## Point defects in crystals that contain potassium and their change in volume per atom and distance to the site's neighbours

The table below lists change in volume per atom and distance to the site's neighbours for 12 point defects in crystals that contain potassium. All values were calculated with PET-OMat-S+D3(BJ) in UPET 0.3.1.

```
crystal    crystal structure                                              defect  change in volume (%)  mean distance to neighbours (Å)
K3Bi                P6_3/mmc                           S-doped, cell of 24 atoms                  -3.1                            3.746
CsK3Br4                Im-3m                          Te-doped, cell of 32 atoms                   1.7                            3.584
KNiPS4              P4_2/mnm                          Ba-doped, cell of 28 atoms                  -0.7                            3.286
K2NaCl3                P-3m1  8.33% Se, +1.5% biaxial strain in the (0001) plane                   3.1                            3.211
K3GaO3                  C2/m                          Rb-doped, cell of 28 atoms                   1.1                            2.857
K2CaC2O6                R-3m                          Ba-doped, cell of 44 atoms                  -0.6                            2.821
K2SnAs2S6                P-3                                            5.56% Cl                   1.1                            2.784
KLiTaNbO6                 R3                          Sr-doped, cell of 40 atoms                   0.0                            2.774
KSbO3                    R-3                          Pb-doped, cell of 40 atoms                   0.4                            2.727
KPt2S3                  R-3m                           P-doped, cell of 24 atoms                   0.5                            2.324
KIF4                  I4/mcm                          Te-doped, cell of 24 atoms                  -0.5                            2.071
KGaF4                  I-4m2                          Zn-doped, cell of 30 atoms                   1.2                            1.887
```

The largest distance to the site's neighbours belongs to S-doped K3Bi, with 3.746 Å. The smallest belongs to Zn-doped KGaF4, with 1.887 Å. There is no clear link between change in volume per atom and distance to the site's neighbours among these crystals.